For this table I ran FLEUR with PBEsol on 11 crystals that contain arsenic and took their net spin moments per atom from the output. Keep in mind that the mean atomic mass is not a computed result. It is fixed by the composition.

| crystal | net moment per atom (μB) | mean atomic mass (u) |
|---|---|---|
| LaFeAsO (P4/nmm) | 0.000 | 71.42 |
| GdMn2AlAs (I4mm) | 2.173 | 73.81 |
| Mn2SbAs (P-6m2) | 1.351 | 76.64 |
| TaMn6Al3As3 (P-6m2) | 0.878 | 62.79 |
| Fe4AsP (P4mm) | 0.000 | 54.88 |
| SrEuAgAuAs2 (P3m1) | 1.163 | 115.71 |
| SrEuAu2As2 (P-3m1) | 1.162 | 130.56 |
| MoAs2 (Pa-3) | 0.643 | 81.93 |
| SrEuAg2As2 (P-3m1) | 1.163 | 100.86 |
| Fe3As (Pm-3n) | 1.687 | 60.61 |
| MnFeAs (P-62m) | 1.403 | 61.90 |

Split by whether they contain manganese, the crystals give mean net spin moments per atom of 1.451 μB (those 4) and 0.831 μB (the rest). There is no pattern I can make out linking net spin moment per atom to mean atomic mass for these crystals.